## Calculated effective electron mass and band gap for crystals of four elements

The table gives effective electron mass and band gap of 11 crystals of four elements. These are calculated values, obtained with TASK in GPAW. Before these calculations, the structures were relaxed with PBE. Note on the mass column: it is taken from the formula and was not calculated.

| crystal | electron mass (mₑ) | band gap (eV) | mean atomic mass (u) |
|---|---|---|---|
| Ti4Ni3PtSi4 (P-43m) | 0.89 | 0.61 | 56.25 |
| Ti2NiPtSi2 (P-4m2) | 1.02 | 0.67 | 67.61 |
| Ti4NiPt3Si4 (P-43m) | 1.26 | 1.04 | 78.98 |
| MgCdCo4O8 (F-43m) | 0.99 | 1.42 | 35.75 |
| AlGa2In2N5 (C222_1) | 0.17 | 1.51 | 46.61 |
| MgTi2GeO6 (R3) | 3.23 | 2.07 | 28.87 |
| CaZnAsI (Pmm2) | 0.27 | 2.42 | 76.82 |
| SrCaSn2O6 (Fm-3m) | 0.24 | 2.77 | 46.11 |
| BaCaTi2O6 (Imm2) | 1.00 | 3.26 | 36.91 |
| HfSi2SnO8 (P-1) | 0.48 | 4.20 | 40.11 |
| Zr2HfTiO8 (I-42m) | 3.23 | 4.28 | 44.73 |

The 6 crystals that contain titanium have a mean effective electron mass of 1.77 mₑ. The others average 0.43 mₑ. In this table the effective electron mass and the mean atomic mass show no clear relation.